### Crystals that contain selenium: computed bulk modulus and elastic constant C11

Calculations with Stillinger-Weber in LAMMPS were carried out for 12 crystals that contain selenium, and the resulting bulk modulus and elastic constant C11 are collected in the table.

| crystal | structure | bulk modulus (GPa) | C11 (GPa) |
|---|---|---|---|
| Cd2Hg2Te3Se | P3m1 | 44.47 | 70 |
| Cd5Te4Se | R3m | 44.58 | 75 |
| Cd3HgTe3Se | R3m | 45.00 | 74 |
| Hg2TeSe | R3m | 46.36 | 70 |
| Cd5Te2Se2S | R3m | 48.72 | 83 |
| Hg6Te2Se3S | P3m1 | 49.05 | 70 |
| Cd5TeSe2S2 | I-4m2 | 53.15 | 93 |
| Cd2HgSe2S | P3m1 | 55.39 | 97 |
| Zn6Te5Se | P31m | 59.71 | 95 |
| Zn3Cd2HgSe6 | P3m1 | 59.85 | 108 |
| ZnCd5SeS5 | P31m | 63.74 | 118 |
| Zn5CdSe4S2 | R3 | 77.06 | 128 |

A mean elastic constant C11 of 79 GPa is obtained for the 8 crystals that contain tellurium, compared with 113 GPa for the others. Bulk modulus and elastic constant C11 follow each other loosely: the crystals with a higher bulk modulus are mostly those with a higher elastic constant C11. A counterexample is given by Hg6Te2Se3S and Cd5Te4Se. Although Hg6Te2Se3S has the higher bulk modulus (49.05 GPa against 44.58 GPa), a lower elastic constant C11 is obtained for it (70 GPa against 75 GPa).